## Crystals that contain fluorine: formation energy, minimum direct gap, mean nearest-neighbour distance and density

Each of the 7 crystals that contain fluorine in the table was calculated with r2SCAN+rVV10+SOC in the unnamed code, and the rows give the resulting formation energy, minimum direct gap, mean nearest-neighbour distance and density.

| crystal | structure | formation energy (eV/atom) | minimum direct gap (eV) | mean nearest-neighbour distance (Å) | density (g/cm³) |
|---|---|---|---|---|---|
| CaSiF6 | Fm-3m | −3.7876 | 8.2 | 1.756 | 2.5 |
| CsAsF6 | R-3 | −2.7087 | 6.9 | 1.906 | 4.2 |
| CaSnF6 | Fm-3m | −3.3321 | 6.6 | 1.999 | 3.1 |
| CaHfF6 | Fm-3m | −4.1375 | 8.1 | 2.029 | 3.6 |
| CaZrF6 | Fm-3m | −4.1164 | 7.7 | 2.041 | 2.6 |
| CaCdPF | P4/nmm | −1.9606 | 1.6 | 2.517 | 4.6 |
| CdPbPF | P4/nmm | −0.8800 | 1.1 | 2.613 | 7.7 |

The mean nearest-neighbour distance spans from 1.756 Å for CaSiF6 to 2.613 Å for CdPbPF. The mean nearest-neighbour distance and the minimum direct gap move mostly in opposite directions: a larger mean nearest-neighbour distance usually goes with a smaller minimum direct gap. Compare CaHfF6 with CsAsF6: although CaHfF6 has the larger mean nearest-neighbour distance, 2.029 Å as opposed to 1.906 Å, its minimum direct gap (8.1 eV) is larger than that of CsAsF6 (6.9 eV).